# Table of substitution energy and change in volume per atom for palladium-doped crystals

I ran MACE-MPA-0 calculations in MACE for 7 palladium-doped crystals and collected their substitution energy and change in volume per atom in the table below.

```
crystal    crystal structure                      defect  substitution energy (eV)  change in volume (%)
CoNiSi4                 Pmmn  Pd-doped, cell of 24 atoms                      1.22                  3.01
CoSi                   P2_13  Pd-doped, cell of 32 atoms                      0.84                  1.78
Ni                       fcc  Pd-doped, cell of 27 atoms                      0.26                  1.74
AlPt3             Cu3Au type  Pd-doped, cell of 32 atoms                      0.10                 −0.01
Cu2ZnSnS4              I-42m  Pd-doped, cell of 32 atoms                      1.53                 −0.14
HgS              zinc blende  Pd-doped, cell of 32 atoms                      0.83                 −1.77
PbTe               rock salt  Pd-doped, cell of 32 atoms                      1.33                 −2.32
```

Of all entries, Pd-doped Cu2ZnSnS4 shows the highest substitution energy (1.53 eV), while Pd-doped AlPt3 shows the lowest substitution energy (0.10 eV). Change in volume per atom and substitution energy do not appear to be related in any obvious way here. I treat the defects as neutral, with energies for exchanging atoms with the pure elements.